## Computed density and mean nearest-neighbour distance for a set of crystals of space group R-3m

Values of density and mean nearest-neighbour distance are given for 14 crystals of space group R-3m. They were obtained from PBEsol+D3(BJ) calculations run in SIESTA. The mean atomic mass is not a calculated result. It follows from the chemical formula.

```
crystal,density (g/cm³),mean nearest-neighbour distance (Å),mean atomic mass (u)
Bi2Te3,8.169,3.091,160
Bi2Se3,8.004,2.898,131
Sb2Te3,6.797,3.027,125
Sb2TeSe2,6.487,2.880,106
MgI2,4.847,2.896,93
Sr2IN,5.220,2.797,79
KCd4P3,5.343,2.648,73
LuOF,9.567,2.255,70
LaOF,6.257,2.438,58
Ca2IN,4.322,2.636,55
Mg2SeS,3.598,2.623,40
BaCdC2O6,4.614,1.559,37
MgZnO2,5.419,2.097,30
BaCaC2O6,3.631,1.563,30
```

The density is highest for LuOF and lowest for Mg2SeS, at 9.567 g/cm³ and 3.598 g/cm³ respectively. The table shows a broad positive relation between density and mean atomic mass: a higher density usually accompanies a higher mean atomic mass. An exception is LuOF: its density is higher than that of Sb2TeSe2 (9.567 g/cm³ against 6.487 g/cm³), yet its mean atomic mass is lower (70 u against 106 u). The atoms of Sb2TeSe2 take up more room than those of LuOF, at 27.1 Å³ against 12.1 Å³ per atom. For this reason Sb2TeSe2 is the less dense of the two, even though its atoms are heavier. Comparison of LaOF with MgI2 gives a further exception. For density, LaOF gives 6.257 g/cm³ and MgI2 gives 4.847 g/cm³, so LaOF has the higher density. For mean atomic mass, LaOF gives 58 u and MgI2 gives 93 u, so the mean atomic mass of LaOF is lower. The crystal MgI2 has the heavier atoms, yet it is the less dense of the two. This follows from the larger volume per atom of MgI2: 31.8 Å³, against 15.4 Å³ for LaOF. Averaged over the 3 crystals that contain tellurium, the density is 7.151 g/cm³. The average over the others is 5.529 g/cm³.